### Mean nearest-neighbour distance, minimum optical phonon frequency and maximum zone-centre phonon frequency without LO shift for a set of crystals that contain thorium

This table gives calculated values of the mean nearest-neighbour distance, minimum optical phonon frequency and maximum zone-centre phonon frequency without LO shift for 16 crystals that contain thorium. All values come from PET-MAD-S 1.6 calculations run in UPET.

```
crystal,structure,mean nearest-neighbour distance (Å),min. optical phonon at Γ (cm⁻¹),"max. phonon at Γ, no LO shift (cm⁻¹)"
ThBi,NiAs type,3.284,77.7,122.55
ThCd3,P6_3/mmc,3.150,19.4,143.80
Th2Ga,I4/mcm,3.080,63.4,155.14
Th2Sn,I4/mcm,3.182,38.2,155.59
Th2Ag,I4/mcm,3.107,56.6,166.76
ThGeTe,I4/mmm,3.113,27.7,186.80
ThCu2Ge2,P4/nmm,2.574,25.6,253.13
Th2Si,I4/mcm,3.052,-36.0,260.75
ThGeS,I4/mmm,2.889,80.0,260.77
Th2SiGe,Pmc2_1,2.849,73.2,282.16
Th3Al2,P4/mbm,3.004,47.3,306.02
ThCu2Si2,P4/nmm,2.535,34.8,336.82
ThPt2Si2,I4/mmm,2.575,39.1,428.08
ThO2,fluorite,2.426,268.4,443.78
ThTiB4,Cmmm,2.063,124.1,853.29
ThVB4,Cmmm,2.019,127.9,916.15
```

The maximum zone-centre phonon frequency without LO shift and the mean nearest-neighbour distance tend to move in opposite directions in this table, although not every pair of crystals follows the pattern. One exception is Th3Al2, whose maximum zone-centre phonon frequency without LO shift of 306.02 cm⁻¹ is higher than the 253.13 cm⁻¹ of ThCu2Ge2, whilst its mean nearest-neighbour distance, 3.004 Å, is larger than 2.574 Å. The tendency is broken once more by ThGeTe and Th2Ga. Although the maximum zone-centre phonon frequency without LO shift of ThGeTe is higher (186.80 cm⁻¹ against 155.14 cm⁻¹), the mean nearest-neighbour distance of ThGeTe is larger, with 3.113 Å against 3.080 Å. By convention, the table gives imaginary phonon frequencies as negative values. If such a value occurs, the structure is not stable in this form.